The table lists the ionisation energy, electron affinity and minimum direct gap of 14 films that contain aluminium, calculated with PBEsol in VASP 6.6.1.

```
crystal           crystal structure                     film  ionisation energy (eV)  electron affinity (eV)  minimum direct gap (eV)
AlN(110)                  rock salt                   15.7 Å                     4.6                   3.348                      1.3
Al2GaP3(010)                   Imm2                   11.6 Å                     5.5                   4.386                      1.7
Al3SbAsP(010)                    Cm                    8.2 Å                     5.3                   4.353                      1.2
AlGa4N5(10-10)                    –  14 Å, Al at the surface                     5.5                   3.756                      1.8
Al3GaInAs5(100)                Imm2                    8.1 Å                     5.1                   4.204                      1.2
AlBAsN(11-20)                   R3m                    4.9 Å                     4.9                   4.574                      0.3
ScAlN2(10-10)                  R-3m                    5.3 Å                     4.5                   4.094                      0.5
Sc4AlN5(110)                   I4/m                   14.7 Å                     3.5                   3.050                      0.6
AlIn5As6(010)                    Cm                    6.4 Å                     5.0                   4.553                      0.7
AlB2PN2(100)                   Imm2                    5.1 Å                     5.3                   4.597                      0.9
Al2InAs2P(100)                I-4m2                    4.1 Å                     5.3                   3.773                      1.6
Y2ScAlO6(11-20)                   –    8 Å, O at the surface                     6.1                   2.396                      3.7
AlSb(110)               zinc blende                   10.9 Å                     4.9                   4.430                      1.1
Al3GaB2N6(10-10)                  –    9 Å, B at the surface                     6.3                   3.038                      3.2
```

On the whole, entries whose ionisation energy is higher also show a larger minimum direct gap. AlB2PN2(100) runs against this trend: its ionisation energy is higher than that of AlN(110) (5.3 eV against 4.6 eV), yet its minimum direct gap, at 0.9 eV, is smaller than the 1.3 eV of AlN(110).